### Maximum atomic spin moment and outward shift of the neighbours across point defects in crystals that contain indium

Below are 13 point defects in crystals that contain indium. For each, maximum atomic spin moment and outward shift of the neighbours were computed with PBEsol in VASP 6.6.1.

\begin{tabular}{lrrrr}
\hline
crystal & crystal structure & defect & max. spin moment of an atom (μB) & mean outward shift of neighbours (Å) \\
\hline
Al2GaInP4 & R3m & Al vacancy (site 2 of 2), cell of 31 atoms & 0.19 & 0.0 \\
YInN2 & R-3m & Y vacancy, cell of 27 atoms & 0.22 & 0.2 \\
Al6InP7 & R3m & Al vacancy (site 3 of 6), cell of 41 atoms & 0.23 & -0.1 \\
Al3InO6 & R3 & Al vacancy (site 2 of 3), cell of 39 atoms & 0.30 & 0.2 \\
Ga3InO6 & R3 & Ga vacancy (site 2 of 3), cell of 39 atoms & 0.32 & 0.2 \\
Mg2Ga3InO8 & R-3m & Mg vacancy, cell of 27 atoms & 0.39 & 0.1 \\
AlGaInN3 & Imm2 & In vacancy, cell of 29 atoms & 0.44 & 0.1 \\
InN & wurtzite & In vacancy, cell of 35 atoms & 0.45 & 0.2 \\
Al3GaIn2N6 & Cm & In vacancy (site 2 of 2), cell of 35 atoms & 0.45 & 0.1 \\
GaInN2 & P3m1 & Ga vacancy (site 2 of 2), +2.4\% biaxial strain in the (0001) plane, cell of 31 atoms & 0.45 & 0.3 \\
AlIn5N6 & P3m1 & In vacancy (site 3 of 5), cell of 35 atoms & 0.48 & 0.1 \\
Ga2InN3 & P6\_3mc & In vacancy, cell of 35 atoms & 0.49 & 0.0 \\
ScGaIn2N4 & P3m1 & In vacancy (site 1 of 2), cell of 31 atoms & 0.50 & 0.2 \\
\hline
\end{tabular}

In this table the maximum atomic spin moment neither rises nor falls with the outward shift of the neighbours in any clear way. The In vacancy in ScGaIn2N4 has the largest maximum atomic spin moment in the table, 0.50 μB. The Al vacancy in Al2GaInP4 has the smallest maximum atomic spin moment, 0.19 μB.